Calculated minimum optical phonon frequency and refractive index for crystals of space group R-3 that contain oxygen

The 13 crystals of space group R-3 that contain oxygen in the table below are compared by their minimum optical phonon frequency and refractive index. Every entry is a calculated value, obtained with PBEsol as implemented in the unnamed code.

| crystal | min. optical phonon at Γ (cm⁻¹) | long-wavelength refractive index |
|---|---|---|
| HfCdO3 | 102 | 2.18 |
| CaGeO3 | 186 | 1.96 |
| CaSnO3 | 151 | 1.98 |
| La2CdSiO6 | 92 | 2.22 |
| CdSiO3 | 118 | 2.05 |
| La2ZnSiO6 | 51 | 2.23 |
| SrHfO3 | 114 | 1.98 |
| La2MgGeO6 | 23 | 2.19 |
| La2MgTiO6 | -50 | 2.31 |
| TaNbAg2O6 | -106 | 2.77 |
| CdGeO3 | 108 | 2.18 |
| MgHfO3 | 128 | 2.00 |
| Ca2ScBiO6 | 108 | 2.21 |

Broadly speaking, refractive index and minimum optical phonon frequency move in opposite directions in this table. The trend fails for La2CdSiO6 against La2MgGeO6: La2CdSiO6 leads in refractive index (2.22 against 2.19), but its minimum optical phonon frequency is higher (92 cm⁻¹ against 23 cm⁻¹). For the 3 members of the table that contain calcium, the mean minimum optical phonon frequency comes to 148 cm⁻¹. The other crystals reach a mean of 58 cm⁻¹. The minimum optical phonon frequency ranges from -106 cm⁻¹ for TaNbAg2O6 to 186 cm⁻¹ for CaGeO3. Negative numbers in this table of phonon frequencies represent imaginary frequencies. Their appearance tells us that the structure is not stable as it stands.